**Calculated values of elastic constant C44, bulk modulus, lattice parameter a and elastic constant C33 across crystals of space group P4mm that contain arsenic**

For 15 crystals of space group P4mm that contain arsenic, we report the elastic constant C44, bulk modulus, lattice parameter a and elastic constant C33 as obtained from calculations with MACE-MPA-0, run in MACE.

| crystal | C44 (GPa) | bulk modulus (GPa) | a (Å) | C33 (GPa) |
|---|---|---|---|---|
| BaNi2AsP | 42 | 81.9 | 3.9258 | 132.0 |
| Th2AsIO2 | 35 | 99.7 | 4.0157 | 197.3 |
| Li2Fe2AsP | 33 | 69.8 | 3.7018 | 108.6 |
| NaLiFe2As2 | 32 | 68.3 | 3.8070 | 116.8 |
| LiZnFe2As2 | 28 | 91.0 | 3.8493 | 155.5 |
| Li4Fe4BiAs3 | 23 | 50.4 | 5.3957 | 96.1 |
| Cu4AsP | 16 | 120.0 | 3.7428 | 188.1 |
| Cu4SnAs | 16 | 97.0 | 3.8634 | 150.4 |
| Na2Mn2BiAs | 15 | 25.5 | 4.2835 | 36.4 |
| K2Ca2BiAs | 9 | 23.2 | 5.1353 | 37.2 |
| K2Ca2SbAs | 9 | 24.6 | 5.1042 | 38.5 |
| Rb2Ca2SbAs | 8 | 22.3 | 5.1820 | 32.3 |
| K2Ca2AsP | 5 | 23.4 | 5.0113 | 37.5 |
| Mn2Cu2SbAs | 3 | 55.3 | 3.8181 | 117.5 |
| NaTi2AsC | 3 | 59.0 | 3.9996 | 89.4 |

The lattice parameters a and bulk moduli in the table broadly move in opposite directions, so that a crystal with a larger lattice parameter a usually has a lower bulk modulus. An example that runs the other way is Th2AsIO2, whose lattice parameter a of 4.0157 Å is larger than the 3.8070 Å of NaLiFe2As2, while its bulk modulus, 99.7 GPa, is higher than the 68.3 GPa found for NaLiFe2As2. Although the lattice parameter a of Th2AsIO2 is close to that of NaTi2AsC, at 4.0157 Å compared with 3.9996 Å, the two crystals have clearly different bulk moduli, 99.7 GPa for Th2AsIO2 and 59.0 GPa for NaTi2AsC. Splitting the table into the 4 crystals that contain calcium and all others gives mean lattice parameters a of 5.1082 Å and 4.0366 Å, respectively.